Table of entropy at 298 K, maximum zone-centre phonon frequency without LO shift and Debye temperature, crystals of space group Pm-3m that contain carbon

Below are 9 crystals of space group Pm-3m that contain carbon with their entropy at 298 K, maximum zone-centre phonon frequency without LO shift and Debye temperature. Each value was computed in UPET 0.3.1 at the PET-OMAD-S level.

<table>
<tr><th>crystal</th><th>entropy at 298 K (J/(K·mol of atoms))</th><th>max. phonon at Γ, no LO shift (cm⁻¹)</th><th>elastic Debye temperature (K)</th></tr>
<tr><td>Lu3PbC</td><td>39.8</td><td>395.5</td><td>270.27</td></tr>
<tr><td>Lu3TlC</td><td>39.8</td><td>388.8</td><td>281.33</td></tr>
<tr><td>Lu3InC</td><td>38.2</td><td>388.2</td><td>300.59</td></tr>
<tr><td>YRh3C</td><td>30.0</td><td>365.9</td><td>396.81</td></tr>
<tr><td>Sc3TlC</td><td>28.2</td><td>437.3</td><td>444.01</td></tr>
<tr><td>Ti3InC</td><td>24.3</td><td>653.2</td><td>487.17</td></tr>
<tr><td>HfTa3C4</td><td>21.4</td><td>658.3</td><td>497.58</td></tr>
<tr><td>Sc3InC</td><td>26.6</td><td>433.1</td><td>511.82</td></tr>
<tr><td>Ti4C3N</td><td>13.0</td><td>610.9</td><td>880.97</td></tr>
</table>

Mean entropy at 298 K: 39.3 J/(K·mol of atoms) for the 3 crystals that contain lutetium, 23.9 J/(K·mol of atoms) for the others. A higher entropy at 298 K usually goes with a lower Debye temperature in this table. The trend fails for Sc3InC against Ti3InC. Entropy at 298 K: 26.6 J/(K·mol of atoms) and 24.3 J/(K·mol of atoms). Debye temperature: 511.82 K and 487.17 K. The Debye temperature of Sc3InC is higher despite the higher entropy at 298 K.